Density and band gap: results for crystals of space group P3m1

Calculations with revPBE in GPAW gave density and band gap for 11 crystals of space group P3m1, as tabulated below. Mean atomic mass is taken from the formula and is not an output of the calculations.

| crystal | density (g/cm³) | band gap (eV) | mean atomic mass (u) |
|---|---|---|---|
| AlBP2 | 2.52 | 0.6 | 24.93 |
| SiC | 3.12 | 1.8 | 20.05 |
| GaBP2 | 3.57 | 0.4 | 35.62 |
| BaAlSiH | 3.69 | 0.7 | 48.35 |
| InBP2 | 4.17 | 0.0 | 46.89 |
| Ga3As2P | 4.59 | 0.4 | 65.00 |
| Cd2TeSe | 5.31 | 0.3 | 107.85 |
| Ge2C | 5.49 | 0.0 | 52.42 |
| TiNbC | 6.15 | 0.0 | 50.93 |
| TiMoC | 6.75 | 0.0 | 51.94 |
| TaVN | 11.01 | 0.0 | 81.97 |

Values of density range from 2.52 g/cm³ for AlBP2 to 11.01 g/cm³ for TaVN. The table shows a tendency for density to be lower where band gap is larger.

The tendency does not hold for Cd2TeSe and InBP2. With band gap values of 0.3 eV and 0.0 eV, the density of Cd2TeSe is higher: 5.31 g/cm³ against 4.17 g/cm³. Going down the group gives a rising density at every step: AlBP2 2.52 g/cm³, GaBP2 3.57 g/cm³, InBP2 4.17 g/cm³. The 3 entries that contain boron have an average density of 3.42 g/cm³, compared with 5.76 g/cm³ for all other entries.